# Minimum optical phonon frequency, elastic constant C44 and Poisson's ratio of crystals of space group P6_3mc

I run SevenNet-l3i5 calculations in SevenNet 0.13.0 for 7 crystals of space group P6_3mc, and the table shows the resulting minimum optical phonon frequency, elastic constant C44 and Poisson's ratio.

| crystal | min. optical phonon at Γ (cm⁻¹) | C44 (GPa) | Poisson's ratio |
|---|---|---|---|
| ScCdGe | 86 | 28.57 | 0.38 |
| Mg2Ge3O8 | 83 | 49.86 | 0.30 |
| SiSnC2 | 79 | 80.47 | 0.25 |
| ZnO | 66 | 34.54 | 0.37 |
| LaAuPb | 48 | 25.94 | 0.37 |
| MgZnSe2 | 35 | 14.32 | 0.34 |
| Hg2SeS | 19 | 11.26 | 0.37 |

On the whole, the elastic constant C44 rises with the minimum optical phonon frequency: where the minimum optical phonon frequency is higher, the elastic constant C44 tends to be higher too. ScCdGe and SiSnC2 go against this: ScCdGe has the higher minimum optical phonon frequency (86 cm⁻¹ against 79 cm⁻¹), yet its elastic constant C44 is lower, 28.57 GPa against 80.47 GPa. ScCdGe has the highest minimum optical phonon frequency in the table, 86 cm⁻¹, and Hg2SeS the lowest, 19 cm⁻¹.